For 17 crystals of space group P4/mmm, density and mean nearest-neighbour distance were calculated with LDA using SIESTA 5.4.2. The results are tabulated below. Mean atomic masses follow from the chemical formulas and are not results of the calculations.

| crystal | density (g/cm³) | mean nearest-neighbour distance (Å) | mean atomic mass (u) |
|---|---|---|---|
| BaSrTi2O6 | 5.814 | 2.111 | 41.7 |
| MgPbF4 | 6.576 | 2.249 | 51.2 |
| Ba2TiNbO6 | 6.622 | 2.152 | 51.1 |
| In2AsP | 6.506 | 2.773 | 83.9 |
| NiAgRu2 | 11.639 | 2.567 | 92.2 |
| TaAlCo2 | 11.181 | 2.473 | 81.4 |
| MgZn3O4 | 6.390 | 2.091 | 35.6 |
| Sr2TiRuO6 | 6.047 | 2.080 | 42.0 |
| Mn2InAu | 11.304 | 2.698 | 105.4 |
| Sr2ZrTiO6 | 5.363 | 2.117 | 41.0 |
| Ba2NbFeO6 | 6.809 | 2.124 | 51.9 |
| BaSrF4 | 4.945 | 2.507 | 50.2 |
| Al3Rh2Ru | 8.322 | 2.543 | 64.6 |
| InAu6Sn | 16.423 | 2.922 | 176.9 |
| TaW | 18.698 | 2.750 | 182.4 |
| BaHf2PbO6 | 9.616 | 2.215 | 79.8 |
| Ge2SnS3 | 4.837 | 2.687 | 60.0 |

The largest mean nearest-neighbour distance is found for InAu6Sn and the smallest mean nearest-neighbour distance for Sr2TiRuO6, at 2.922 Å and 2.080 Å. In most cases, the mean nearest-neighbour distance increases as the mean atomic mass does.

An exception: the mean atomic mass of TaAlCo2 is higher than that of Ge2SnS3 (81.4 u against 60.0 u), whereas its mean nearest-neighbour distance is smaller (2.473 Å against 2.687 Å). The mean atomic mass is higher for Ba2NbFeO6 (51.9 u) than for BaSrF4 (50.2 u), but the mean nearest-neighbour distance is smaller for Ba2NbFeO6 (2.124 Å) than for BaSrF4 (2.507 Å), so this pair is another exception. LDA usually gives volumes slightly smaller than measured, and so densities slightly too high.